The table lists the calculated work function and surface energy of 10 films with (110) faces, obtained with PBE in ABINIT.

| crystal | crystal structure | film | work function (eV) | surface energy (J/m²) |
|---|---|---|---|---|
| K(110) | bcc | 7.5 Å | 2.4 | 0.1 |
| Sn(110) | fcc | 5.1 Å | 4.1 | 0.3 |
| Li(110) | bcc | 9.7 Å | 3.3 | 0.5 |
| SrSi2(110) | I4_1/amd | 4.7 Å | 2.9 | 0.6 |
| LiGaAg2(110) | Heusler | 9.0 Å | 4.1 | 0.7 |
| Si(110) | I4_1/amd | 6.8 Å | 4.9 | 1.1 |
| Al2Pt(110) | antifluorite | 12.6 Å | 4.5 | 1.3 |
| Pt(110) | fcc | 4.2 Å | 5.3 | 2.0 |
| Ta(110) | bcc | 4.7 Å | 4.6 | 2.4 |
| W2MoSi6(110) | Fmmm | 3.9 Å | 4.9 | 2.4 |

- In general, the work function is larger for crystals whose surface energy is higher.
- Compared with Sn(110), SrSi2(110) has the higher surface energy (0.6 J/m² against 0.3 J/m²), yet its work function is smaller, at 2.9 eV against 4.1 eV.
- The work function is largest for Pt(110) (5.3 eV) and smallest for K(110) (2.4 eV).